For 12 crystals that contain oxygen, the mean nearest-neighbour distance, band gap and effective hole mass were calculated with r2SCAN+D3(BJ) using VASP. The values are given below. The column with the mean atomic mass is derived from the formula, not from the calculated results.

\begin{tabular}{lrrrrr}
\hline
crystal & structure & mean nearest-neighbour distance (Å) & mean atomic mass (u) & band gap (eV) & hole mass (mₑ) \\
\hline
H2O & P4\_2nm & 0.98 & 6 & 6.4 & 2.29 \\
LiHO & P4/nmm & 1.29 & 8 & 5.1 & 1.84 \\
CuSiH12N2O6 & P-1 & 1.08 & 10 & 1.5 & 1.90 \\
CO2 & Pnma & 1.17 & 15 & 7.3 & 3.58 \\
CaH2O2 & P-3m1 & 1.24 & 15 & 5.0 & 1.29 \\
Mg2SO4 & P2/c & 1.64 & 21 & 1.0 & 0.48 \\
K3NaTeSeO6 & P3 & 2.07 & 37 & 4.3 & 2.00 \\
MgSnO2 & Imma & 2.04 & 44 & 2.0 & 0.49 \\
ZnCdSn2O4 & Imm2 & 2.09 & 60 & 1.0 & 0.62 \\
ZnCdSn2O4 & P4mm & 2.13 & 60 & 1.1 & 0.59 \\
KBiO2 & R-3m & 2.51 & 70 & 1.2 & 2.06 \\
Hg2TeO4 & P2/c & 1.96 & 85 & 0.8 & 0.74 \\
\hline
\end{tabular}

Of all entries, CO2 has the largest effective hole mass, at 3.58 mₑ, while Mg2SO4 has the smallest effective hole mass, at 0.48 mₑ. Band gap and effective hole mass follow each other loosely: the crystals with a larger band gap are mostly those with a larger effective hole mass. Exceptions exist, such as CaH2O2 compared with KBiO2. The band gap of CaH2O2 (5.0 eV) is larger than that of KBiO2 (1.2 eV), but its effective hole mass (1.29 mₑ) is smaller than 2.06 mₑ.